The table below lists the elastic constant C12, elastic constant C11, density and Debye temperature of 12 crystals of four elements. All values were calculated with PET-OMat-S using UPET.

```
crystal      structure  C12 (GPa)  C11 (GPa)  density (g/cm³)  elastic Debye temperature (K)
Si4GeSn2C5        P3m1      75.66        245            4.783                         558.27
Sr2VSbO6        P4/mmm      97.42        249            5.623                         543.93
Hf3Nb3CN5         P3m1     161.18        433           10.807                         516.16
ZrCo6SiGe5        P6mm      94.08        295            8.167                         485.84
MgMn6Al3As3      P-6m2      86.43        235            5.861                         471.27
AlRhRuMo          P4mm     116.04        377            9.583                         466.73
MnFe2Ni8Pt        P4mm      81.81        199            9.971                         447.49
AlFeAu2O4         R-3m      65.99        268            9.629                         411.85
TbCoAgB2         I-4m2     129.65        205            8.959                         408.64
HfMn6Ge2Sn4     P6/mmm      46.21        213            8.929                         374.51
MnCrSbP           P3m1      28.12         77            6.557                         314.36
SrTiBePb2       P4/nmm      48.72         68            7.456                         194.73
```

The values of the elastic constant C11 extend from 68 GPa, obtained for SrTiBePb2, up to 433 GPa, obtained for Hf3Nb3CN5. A tendency is seen for the Debye temperature to increase with the elastic constant C11: crystals with a higher elastic constant C11 mostly show a higher Debye temperature. An exception is provided by AlRhRuMo and Si4GeSn2C5. The elastic constant C11 is higher for AlRhRuMo, at 377 GPa compared with 245 GPa, yet the Debye temperature of AlRhRuMo is lower, at 466.73 K compared with 558.27 K. A further exception is provided by AlFeAu2O4 and MgMn6Al3As3. The higher elastic constant C11 is found for AlFeAu2O4 (268 GPa against 235 GPa), yet its Debye temperature of 411.85 K is lower than the 471.27 K obtained for MgMn6Al3As3.